Each row is one of 11 palladium vacancies. The columns give the density of states near the Fermi level, maximum shift of a host atom, defect formation energy and outward shift of the neighbours. These are calculated values (r2SCAN, the unnamed code).

\begin{tabular}{lrrrrrr}
\hline
crystal & crystal structure & defect & DOS within 0.4 eV of the Fermi level (states/eV per atom) & max. shift of a host atom (Å) & defect formation energy (eV) & mean outward shift of neighbours (Å) \\
\hline
PdTe2 & CdI2 type & Pd vacancy, cell of 26 atoms & 0.4 & 0.26 & 0.6 & 0.26 \\
ScPd7As2 & I4/mmm & Pd vacancy (10-fold site), cell of 29 atoms & 0.4 & 0.08 & 0.7 & -0.03 \\
PdPt2 & I4/mmm & Pd vacancy, cell of 26 atoms & 1.4 & 0.07 & 1.1 & -0.05 \\
Pd2Rh & CdI2 type & Pd vacancy, cell of 26 atoms & 1.6 & 0.08 & 1.3 & -0.05 \\
Pd5GeSn & P4/mmm & Pd vacancy (11-fold site), cell of 27 atoms & 0.2 & 0.08 & 1.4 & -0.05 \\
NbCuPd6 & P4/mmm & Pd vacancy (next to 4 Nb and 8 Pd), cell of 31 atoms & 0.7 & 0.07 & 1.7 & -0.06 \\
Pd2Si & Pnma & Pd vacancy (4-fold site), cell of 23 atoms & 0.2 & 0.25 & 1.7 & -0.08 \\
CoNi9Pd2 & P4/mmm & Pd vacancy, cell of 47 atoms & 1.1 & 0.08 & 1.7 & -0.07 \\
ThPd3 & P6\_3/mmc & Pd vacancy (site 1 of 2), cell of 31 atoms & 0.3 & 0.13 & 1.9 & -0.02 \\
NiPd2PtSi4 & Pm & Pd vacancy (next to 2 Pd, 2 Pt and 6 Si), cell of 31 atoms & 0.3 & 0.26 & 2.2 & -0.08 \\
Hf2Pd & antifluorite & Pd vacancy, cell of 23 atoms & 1.2 & 0.11 & 2.9 & -0.11 \\
\hline
\end{tabular}

As a rule, a larger outward shift of the neighbours comes with a lower defect formation energy. There may be exceptions. Not all crystals follow it. The Pd vacancy in ThPd3 has a larger outward shift of the neighbours than the Pd vacancy in PdPt2, -0.02 Å versus -0.05 Å. Its defect formation energy, however, is higher: 1.9 eV versus 1.1 eV.

Each defect is neutral. Its energy counts atoms that are exchanged with the pure elements.